## Point defects in crystals that contain gallium, computed defect formation energy, maximum gap near the Fermi level and outward shift of the neighbours

13 point defects in crystals that contain gallium are listed below with their defect formation energy, maximum gap near the Fermi level and outward shift of the neighbours. All values were calculated with PBEsol in the unnamed plane-wave code.

| crystal | crystal structure | defect | defect formation energy (eV) | max. gap near the Fermi level (eV) | mean outward shift of neighbours (Å) |
|---|---|---|---|---|---|
| AlGa2InO6 | R3 | In-on-Al antisite, cell of 40 atoms | 4.15 | 2.55 | 0.17 |
| GaIn3O6 | R3 | In vacancy (site 1 of 3), cell of 39 atoms | 8.72 | 1.38 | 0.15 |
| AlGaInSb3 | Imm2 | In-on-Ga antisite, cell of 30 atoms | 0.06 | 0.30 | 0.13 |
| Ga2InP3 | P6_3mc | Ga-on-P antisite (next to 4 Ga), cell of 36 atoms | 2.28 | 0.26 | 0.06 |
| AlGa3O6 | Cm | Ga-on-Al antisite, cell of 40 atoms | 2.87 | 2.59 | 0.06 |
| GaInCu2O4 | P-3m1 | Ga-on-Cu antisite, cell of 32 atoms | -0.14 | 0.21 | 0.03 |
| Ga3PO7 | R3m | O vacancy (3-fold site), cell of 32 atoms | 4.61 | 2.70 | 0.03 |
| GaAlSb2 | P3m1 | Al-on-Ga antisite, cell of 36 atoms | -0.02 | 0.24 | 0.01 |
| Al4GaSb5 | R3m | Ga-on-Al antisite (site 2 of 4), cell of 40 atoms | 0.03 | 0.59 | -0.01 |
| AlGaS3 | R3c | S vacancy, cell of 39 atoms | 2.59 | 1.55 | -0.12 |
| GaInTeSe | – | Se vacancy, sheet, cell of 35 atoms | 3.16 | 0.26 | -0.16 |
| AlGa4As4P | Cm | Ga vacancy (site 4 of 4), cell of 29 atoms | 3.79 | 0.90 | -0.21 |
| Ga2AsP | R3m | P vacancy, cell of 27 atoms | 3.48 | 0.65 | -0.22 |

Of all entries, the In-on-Al antisite in AlGa2InO6 shows the largest outward shift of the neighbours (0.17 Å) and the P vacancy in Ga2AsP the smallest outward shift of the neighbours (-0.22 Å). In this set, the outward shift of the neighbours is no guide to the maximum gap near the Fermi level. The 5 crystals that contain oxygen have a mean outward shift of the neighbours of 0.09 Å, the others one of -0.07 Å. Defects are neutral. Energies refer to atoms exchanged with the pure elements.